The table below lists the maximum atomic spin moment and maximum atomic orbital moment of 18 crystals that contain manganese, as calculated with PBEsol+SOC in VASP 6.6.1. Structural relaxation was carried out in advance with PBEsol, not with the method used for the values reported here.

| crystal | structure | max. spin moment of an atom (μB) | max. orbital moment of an atom (μB) |
|---|---|---|---|
| Mn3Si | Pm-3n | 0.6 | 0.01 |
| Mn3As | Pm-3n | 1.1 | 0.01 |
| Mn3Ge | Cu3Au type | 1.7 | 0.02 |
| MnB2 | P6/mmm | 1.7 | 0.00 |
| CaMn2P2 | P-3m1 | 1.7 | 0.01 |
| Mn2FeP6C6 | P-31m | 1.9 | 0.05 |
| MnIr | P4/mmm | 2.0 | 0.06 |
| Mn3Pt | P-4m2 | 2.6 | 0.05 |
| La2MgMnO6 | R-3 | 2.6 | 0.02 |
| CaLa2MnO6 | R-3 | 2.7 | 0.02 |
| MnCo | CsCl type | 2.7 | 0.04 |
| Mn2AlCo4Ge | P4/mmm | 2.8 | 0.02 |
| SrMnNiAs2 | I-4m2 | 2.9 | 0.01 |
| MnN | I4/mmm | 2.9 | 0.00 |
| MnNi3 | Cu3Au type | 3.1 | 0.02 |
| Mn2FeAs6C6 | P-31m | 3.8 | 0.01 |
| MnGaInTe4 | I-4 | 4.1 | 0.04 |
| TiMnF6 | R-3 | 4.5 | 0.00 |

At 4.5 μB, the maximum atomic spin moment of TiMnF6 is the largest in this set. That of Mn3Si, at 0.6 μB, is the smallest. No clear relation between maximum atomic orbital moment and maximum atomic spin moment is apparent in this table. Not every crystal considered here is necessarily one that can be made. Calculations of this kind do not decide that, and some of the crystals exist only on paper.